Computed ionisation energy, minimum direct gap and electron affinity for films with (100) faces

For each of 8 films with (100) faces, the table gives the ionisation energy, minimum direct gap and electron affinity, computed with PBE+D3 using the GPAW code. The structures used here come from an earlier relaxation with PBE, a different method from the one used for the values.

| crystal | crystal structure | film | ionisation energy (eV) | minimum direct gap (eV) | electron affinity (eV) |
|---|---|---|---|---|---|
| InCuSe2(100) | Pmn2_1 | 8.3 Å | 4.712 | 0.432 | 4.3 |
| Ga3As2P(100) | Imm2 | 8.0 Å | 5.114 | 1.350 | 3.9 |
| Ga2InAsP2(100) | – | 8 Å, As at the surface | 5.150 | 1.370 | 3.9 |
| Ga4In2AsP4N(100) | – | 8 Å, N at the surface | 5.195 | 0.979 | 4.2 |
| MgH2(100) | rutile | 13.5 Å | 6.109 | 3.684 | 2.7 |
| ZnSnO3(100) | C2/m | 10.4 Å | 6.749 | 1.665 | 5.1 |
| CaCdF4(100) | Pmmn | 5.8 Å | 6.768 | 3.609 | 3.2 |
| SiO2(100) | rutile | 10.6 Å | 8.567 | 4.611 | 4.0 |

On the whole, crystals with a larger minimum direct gap also have a higher ionisation energy, though the rule is not strict. One pair that breaks the pattern is Ga3As2P(100) and Ga4In2AsP4N(100). Although Ga3As2P(100) has a larger minimum direct gap (1.350 eV, compared with 0.979 eV for Ga4In2AsP4N(100)), its ionisation energy is lower (5.114 eV, compared with 5.195 eV).